### Mean nearest-neighbour distance and formation energy for crystals of space group P-6m2: calculated values

Here we have 18 crystals of space group P-6m2. Their mean nearest-neighbour distance and formation energy were computed with LDA, using VASP. Unlike the other columns, the mean atomic mass needs no calculation, since the formula fixes it.

<table>
<tr><th>crystal</th><th>mean nearest-neighbour distance (Å)</th><th>formation energy (eV/atom)</th><th>mean atomic mass (u)</th></tr>
<tr><td>SrMg4Ti</td><td>2.8959</td><td>0.20</td><td>39</td></tr>
<tr><td>Ti4CdSnC2</td><td>2.3057</td><td>−0.73</td><td>56</td></tr>
<tr><td>HfTiC2</td><td>2.1609</td><td>−0.82</td><td>63</td></tr>
<tr><td>ScGa2InO6</td><td>1.9617</td><td>−2.60</td><td>40</td></tr>
<tr><td>NiRu5</td><td>2.5636</td><td>0.05</td><td>94</td></tr>
<tr><td>Au2HgSn</td><td>2.7856</td><td>−0.10</td><td>178</td></tr>
<tr><td>WSnS4</td><td>2.4825</td><td>−0.52</td><td>72</td></tr>
<tr><td>LiRu6P4</td><td>2.3768</td><td>−0.57</td><td>67</td></tr>
<tr><td>Ti2Nb3N5</td><td>2.1611</td><td>−1.69</td><td>44</td></tr>
<tr><td>SnPbAs2</td><td>2.7896</td><td>0.08</td><td>119</td></tr>
<tr><td>RhRu5</td><td>2.6069</td><td>0.00</td><td>101</td></tr>
<tr><td>TaCrWC</td><td>2.2599</td><td>0.07</td><td>107</td></tr>
<tr><td>Rh3Ir</td><td>2.6645</td><td>0.01</td><td>125</td></tr>
<tr><td>Co4Cu3Ag</td><td>2.4355</td><td>0.27</td><td>67</td></tr>
<tr><td>CoPdRu2Si2</td><td>2.3869</td><td>−0.32</td><td>71</td></tr>
<tr><td>ZrHfS4</td><td>2.5419</td><td>−1.49</td><td>66</td></tr>
<tr><td>ScAlBi2O6</td><td>2.0298</td><td>−2.47</td><td>59</td></tr>
<tr><td>GaInTeSe</td><td>2.6082</td><td>−0.34</td><td>98</td></tr>
</table>

Of all entries, SrMg4Ti has the largest mean nearest-neighbour distance, at 2.8959 Å, and ScGa2InO6 the smallest, at 1.9617 Å. The mean nearest-neighbour distance and the formation energy tend to go up together: where the mean nearest-neighbour distance is larger, the formation energy is mostly higher as well. The tendency does not hold for Au2HgSn compared with Co4Cu3Ag. Although the mean nearest-neighbour distance of Au2HgSn is larger, at 2.7856 Å against 2.4355 Å, its formation energy of −0.10 eV/atom is lower than the 0.27 eV/atom of Co4Cu3Ag. For NiRu5 the mean nearest-neighbour distance is 2.5636 Å, for ZrHfS4 it is 2.5419 Å, which is nearly the same. The formation energy, however, is 0.05 eV/atom for NiRu5 and −1.49 eV/atom for ZrHfS4.